Calculated minimum optical phonon frequency and density of crystals that contain iridium

The table lists the minimum optical phonon frequency and density of 10 crystals that contain iridium. We calculate all values with SevenNet-0 in SevenNet.

```
crystal            min. optical phonon at Γ (cm⁻¹)  density (g/cm³)
IrRuO4 (Cmmm)                                  128              9.1
VIrO3 (R3c)                                    120              9.0
Al4Ni2IrRu (R-3m)                               84              8.3
Pd3IrSi3Ge (Pm)                                 62              9.1
Ni4Pt3IrSi8 (Pm)                                55              9.3
IrSb3 (Im-3)                                    51              8.9
NiPt2IrSi4 (Pm)                                 47             10.8
ThIr2Si2 (P4/nmm)                               45             12.7
Al5CoCuPt2Ir (Pm)                               44             10.2
Cu7Ir (P-6m2)                                  -61              9.8
```

- A higher minimum optical phonon frequency mostly goes with a lower density in this set.
- One exception is IrRuO4: its minimum optical phonon frequency is higher than that of IrSb3 (128 cm⁻¹ against 51 cm⁻¹), yet its density is higher (9.1 g/cm³ against 8.9 g/cm³).
- The minimum optical phonon frequency ranges from -61 cm⁻¹ for Cu7Ir to 128 cm⁻¹ for IrRuO4.

We list imaginary phonon frequencies as negative numbers. Any negative entry therefore indicates that the structure is unstable in the form given.